## Work function and density of states near the Fermi level in a set of films with (0001) faces

What follows is a table of work function and density of states near the Fermi level for 14 films with (0001) faces, computed with PW91 in SIESTA 5.4.2. For the structures themselves, a prior relaxation with PBEsol was used.

| crystal | crystal structure | film | work function (eV) | DOS within 0.2 eV of the Fermi level (states/eV per atom) |
|---|---|---|---|---|
| Nb3Te4(0001) | P6_3/m | 9.0 Å | 4.258 | 0.9 |
| TiAl2Ni2(0001) | – | 10 Å, Ti at the surface | 1.750 | 0.5 |
| FeCoPt(0001) | – | 12 Å, Pt at the surface | 5.137 | 0.7 |
| GaFe3(0001) | P6_3/mmc | 4.1 Å | 4.654 | 1.1 |
| Al2Ni2Pt(0001) | – | 10 Å, Pt at the surface | 4.118 | 0.5 |
| FeCoIr(0001) | – | 12 Å, Ir at the surface | 5.252 | 1.2 |
| FeCo2(0001) | – | 12 Å, Co at the surface | 4.870 | 1.2 |
| Al3Ni2(0001) | – | 10 Å, Al at the surface | 3.875 | 0.2 |
| Ti(0001) | hcp | 11.5 Å | 3.964 | 1.4 |
| Mn3Sn(0001) | P6_3/mmc | 8.5 Å | 4.220 | 1.0 |
| TaSi2(0001) | P6_422 | 4.4 Å | 4.203 | 0.6 |
| Al2InNi2(0001) | – | 10 Å, In at the surface | 3.727 | 0.4 |
| CoIr2(0001) | CdI2 type | 12.7 Å | 5.273 | 1.3 |
| TaNb2Ru9(0001) | P-3m1 | 13.3 Å | 4.406 | 1.0 |

There is a tendency for density of states near the Fermi level and work function to rise together: where the density of states near the Fermi level is higher, the work function is usually larger too. An exception shows up with Ti(0001), whose density of states near the Fermi level of 1.4 states/eV per atom is higher than that of FeCoPt(0001) (0.7 states/eV per atom). Its work function, 3.964 eV, is nonetheless smaller than the 5.137 eV of FeCoPt(0001). The largest work function in the table belongs to CoIr2(0001) at 5.273 eV, and the smallest to TiAl2Ni2(0001) at 1.750 eV. For the 4 entries that contain nickel, the mean work function comes to 3.368 eV. The remaining crystals average 4.624 eV.